## Screening of crystals of space group P4/nmm by basal-plane phonon-limited resistivity at 300 K, basal-plane Drude plasma energy and volume per atom

This table brings together the basal-plane phonon-limited resistivity at 300 K, basal-plane Drude plasma energy and volume per atom of 10 crystals of space group P4/nmm. The numbers come from calculations with PBEsol in the unnamed plane-wave code.

| crystal | basal-plane phonon-limited resistivity at 300 K (μΩ cm) | basal-plane Drude plasma energy (eV) | volume per atom (Å³) |
|---|---|---|---|
| TiTaN | 25.33 | 4.27 | 12.424 |
| TiAu | 12.54 | 4.43 | 16.427 |
| TiGeSb | 16.13 | 4.62 | 18.332 |
| ZrGeSb | 14.46 | 5.10 | 20.566 |
| ZrCu | 15.70 | 5.26 | 16.838 |
| AuPt | 9.51 | 6.26 | 15.989 |
| NiRu | 8.83 | 7.39 | 11.959 |
| WMo | 6.21 | 7.68 | 15.512 |
| InCu2 | 4.69 | 9.54 | 15.231 |
| IrRu | 6.84 | 9.84 | 13.697 |

The basal-plane phonon-limited resistivity at 300 K spans from 4.69 μΩ cm for InCu2 up to 25.33 μΩ cm for TiTaN. There is a general tendency for a higher basal-plane phonon-limited resistivity at 300 K to come with a lower basal-plane Drude plasma energy, with some exceptions.

Not every crystal fits, though. ZrCu has a basal-plane phonon-limited resistivity at 300 K of 15.70 μΩ cm against 12.54 μΩ cm for TiAu, but its basal-plane Drude plasma energy, at 5.26 eV, is higher than the 4.43 eV of TiAu. The 3 crystals that contain titanium have a mean basal-plane phonon-limited resistivity at 300 K of 18.00 μΩ cm, compared with 9.46 μΩ cm for the rest.